**Surface energy, work function and density of states near the Fermi level of films with (110) faces**

Below are 10 films with (110) faces with their surface energy, work function and density of states near the Fermi level. All values were calculated in CP2K at the PBE level.

```
crystal         crystal structure    film  surface energy (J/m²)  work function (eV)  DOS within 0.2 eV of the Fermi level (states/eV per atom)
ReMoTe2S2(110)               Imm2  15.3 Å                  0.439               4.624                                                      0.324
MnO(110)                rock salt   9.4 Å                  1.200               3.369                                                      0.475
W2MoSi6(110)                 Fmmm   7.9 Å                  2.474               4.868                                                      0.442
Ti2Cd(110)                 I4/mmm   6.1 Å                  1.630               3.751                                                      1.811
LaC2(110)                  I4/mmm  14.0 Å                  0.554               2.466                                                      0.289
W(110)                        bcc  11.3 Å                  3.358               4.764                                                      0.709
In4Ni(110)                   Ccce  11.1 Å                  0.587               3.965                                                      0.542
Ir(110)                       fcc   6.8 Å                  2.952               4.684                                                      1.552
Ta3Co2Mo(110)                Fmm2   6.4 Å                  2.868               4.418                                                      1.194
Cd2Ni3Sn2(110)               C2/m   8.0 Å                  0.896               4.003                                                      0.672
```

Of all entries, Ti2Cd(110) shows the highest density of states near the Fermi level (1.811 states/eV per atom) and LaC2(110) the lowest (0.289 states/eV per atom). The density of states near the Fermi level broadly follows the surface energy: a higher surface energy usually comes with a higher density of states near the Fermi level. Compare W2MoSi6(110) with Cd2Ni3Sn2(110): W2MoSi6(110) has the higher surface energy (2.474 J/m² against 0.896 J/m²) but the lower density of states near the Fermi level (0.442 states/eV per atom against 0.672 states/eV per atom).